**Band gaps across crystals that contain magnesium**

For this table we took 7 crystals that contain magnesium and ran rev-vdW-DF2 calculations in CP2K to get their band gaps. Before any of this, the crystal structures had been relaxed with PBE. The mean atomic mass column came from the formulas, not from the calculations.

\begin{tabular}{lrrr}
\hline
crystal & structure & band gap (eV) & mean atomic mass (u) \\
\hline
Mg5ZnO6 & P2/m & 3.41 & 24 \\
MgTi2O5 & Cmcm & 2.80 & 25 \\
BaNa2MgPNO8 & P3 & 4.39 & 27 \\
Mg6GaSb & P-6m2 & 0.00 & 42 \\
MgGe2PbN4 & Cm & 1.18 & 54 \\
Mg2ZnPd & Heusler & 0.00 & 55 \\
MgAlAg2 & Heusler & 0.00 & 67 \\
\hline
\end{tabular}

The 3 crystals that contain oxygen had a mean band gap of 3.53 eV, compared with 0.29 eV for the others. On the whole, band gap and mean atomic mass pulled in opposite directions here. Where the band gap was larger, the mean atomic mass was mostly lower. One exception was BaNa2MgPNO8 against Mg5ZnO6. BaNa2MgPNO8 had the larger band gap (4.39 eV against 3.41 eV), yet its mean atomic mass was higher, 27 u against 24 u.